Distance to the site's neighbours and change in volume per atom of point defects in crystals that contain nitrogen

Here are the distance to the site's neighbours and change in volume per atom for 7 point defects in crystals that contain nitrogen. All values were calculated with PET-OMat-S, using UPET 0.3.1.

```
crystal   crystal structure                      defect  mean distance to neighbours (Å)  change in volume (%)
ZrTi3N4                C2/m                    16.7% Pb                            2.438                   9.7
AlAuC2N4               C2/m                       25% B                            1.338                  -2.5
Sc3GaN4              P4/mmm                    6.25% Si                            2.453                   6.3
Nb3CN2               I4/mmm                    16.7% Ta                            2.216                  -0.4
ScAl3N4                P3m1  Cd-doped, cell of 32 atoms                            2.197                   3.2
WMo7N8                P-6m2                     12.5% B                            2.234                   1.4
Ga3AlN4                  Pm  Si-doped, cell of 32 atoms                            2.251                   5.0
```

Of all the crystals here, ZrTi3N4 with 16.7% Pb has the largest change in volume per atom (9.7 %), while AlAuC2N4 with 25% B has the smallest (-2.5 %). As a rule, a larger change in volume per atom goes with a larger distance to the site's neighbours in this table, with some exceptions. This does not hold for ZrTi3N4 with 16.7% Pb and Sc3GaN4 with 6.25% Si. Although ZrTi3N4 with 16.7% Pb has a larger change in volume per atom, 9.7 % against 6.3 %, its distance to the site's neighbours of 2.438 Å is smaller than the 2.453 Å of Sc3GaN4 with 6.25% Si.